## Calculated Fermi velocity and density of states near the Fermi level for crystals that contain palladium

For 8 crystals that contain palladium, the table gives the Fermi velocity and density of states near the Fermi level. These values come from calculations with WC, carried out in FLEUR MaX-R8.1. For the structures themselves we relied on a previous relaxation with r2SCAN. The mean atomic mass comes straight from the formula and is not an outcome of the calculations.

```
crystal	mean atomic mass (u)	mean Fermi velocity (×10⁵ m/s)	DOS within 0.2 eV of the Fermi level (states/eV per atom)
In2Pd (I4/mmm)	112	11.2	0.2
Zr2Pd (I4/mmm)	96	4.1	0.7
InCd2Pd (F-43m)	112	11.2	0.3
Mg2InPd (F-43m)	67	11.2	0.2
TiPd (P4/nmm)	77	2.6	1.1
PdRh2 (Immm)	104	3.1	1.8
ZrPd (CsCl type)	99	4.8	1.2
Hg2Pd (P4/mmm)	169	7.3	0.4
```

The density of states near the Fermi level and the Fermi velocity tend to run against each other. Where the density of states near the Fermi level is higher, the Fermi velocity is mostly lower. PdRh2 does not fit this tendency: its density of states near the Fermi level is higher than that of TiPd (1.8 states/eV per atom against 1.1 states/eV per atom), yet its Fermi velocity is higher (3.1 ×10⁵ m/s against 2.6 ×10⁵ m/s). Averaged over the 3 crystals that contain indium, the Fermi velocity comes to 11.2 ×10⁵ m/s. For the remaining crystals the mean is 4.4 ×10⁵ m/s.